Crystals that contain sulfur: calculated density and volume per atom

This entry collects density and volume per atom for 15 crystals that contain sulfur. The values come from PET-MAD-S 1.6 calculations carried out in UPET. The mean atomic mass is not a calculated result but follows directly from the formula.

```
crystal	density (g/cm³)	volume per atom (Å³)	mean atomic mass (u)
Mg5TeS4 (I-4m2)	2.5	24.598	37.74
Hg4TeSeS2 (P3m1)	7.6	29.271	134.13
SnTeS (F-43m)	5.3	29.150	92.79
ZnHgS2 (Pmn2_1)	6.1	22.593	82.52
MgWS4 (P2/c)	4.6	20.233	56.06
Li6WSnS8 (P-42m)	2.3	27.319	37.54
BeCdSeS (Pmm2)	4.6	20.774	58.11
ZnCu2GeS4 (I-42m)	4.4	18.561	49.17
SiS2 (I-42d)	2.3	22.356	30.74
MgCdC2S6 (R-3)	3.0	19.354	35.31
LiAuS (P6_3/mmc)	7.2	18.221	78.66
Zn2CdS3 (R3)	4.4	21.409	56.56
CdHgS2 (R3m)	6.1	25.751	94.28
CaMgCuS3 (P-62c)	3.0	20.886	37.35
InAuSeS (R3m)	8.3	21.183	105.71
```

- There is a broad tendency for the density and the mean atomic mass to rise together, with some exceptions.
- The tendency does not hold for MgCdC2S6 and Li6WSnS8. Although MgCdC2S6 has a higher density (3.0 g/cm³, against 2.3 g/cm³ for Li6WSnS8), its mean atomic mass of 35.31 u is lower than the 37.54 u of Li6WSnS8.
- The volume per atom of Li6WSnS8 is 27.319 Å³, compared with 19.354 Å³ for MgCdC2S6. Since density is mean atomic mass divided by volume per atom, this is why Li6WSnS8 is the less dense crystal even though its atoms are heavier.
- Crystals that contain selenium, of which there are 3, have a mean density of 6.8 g/cm³. The rest average 4.3 g/cm³.